**Computed lattice parameter a and minimum direct gap for a set of crystals of space group Fm-3m that contain oxygen**

Listed here are 12 crystals of space group Fm-3m that contain oxygen together with their lattice parameter a and minimum direct gap, as calculated in SIESTA at the PBEsol level. No calculation is needed for the mean atomic mass, which is determined by the formula.

| crystal | mean atomic mass (u) | a (Å) | minimum direct gap (eV) |
|---|---|---|---|
| LaScAl2O6 | 33.38 | 7.412 | 1.8 |
| BaSrTi2O6 | 41.67 | 7.872 | 1.8 |
| LaLuAl2O6 | 46.38 | 7.448 | 3.2 |
| BaSrZr2O6 | 50.34 | 8.322 | 3.1 |
| Ba2ZrTiO6 | 50.97 | 8.158 | 2.3 |
| Sr2ZrHfO6 | 54.09 | 8.231 | 3.4 |
| Sr2ZrPbO6 | 56.97 | 8.381 | 2.4 |
| Ba2TaAsO6 | 62.65 | 8.281 | 2.3 |
| Ba2LaSbO6 | 63.13 | 8.661 | 3.8 |
| CaMoPb2O6 | 64.64 | 8.241 | 1.6 |
| Ba2ZrPbO6 | 66.91 | 8.482 | 2.0 |
| BaSrHf2O6 | 67.79 | 8.255 | 3.6 |

The lattice parameter a is largest for Ba2LaSbO6, at 8.661 Å, and smallest for LaScAl2O6, at 7.412 Å. As a rule, though not always, a larger lattice parameter a comes with a higher mean atomic mass. Compare BaSrZr2O6 and CaMoPb2O6: the lattice parameter a is larger for BaSrZr2O6 (8.322 Å as opposed to 8.241 Å), yet the mean atomic mass of BaSrZr2O6 is lower, at 50.34 u against 64.64 u.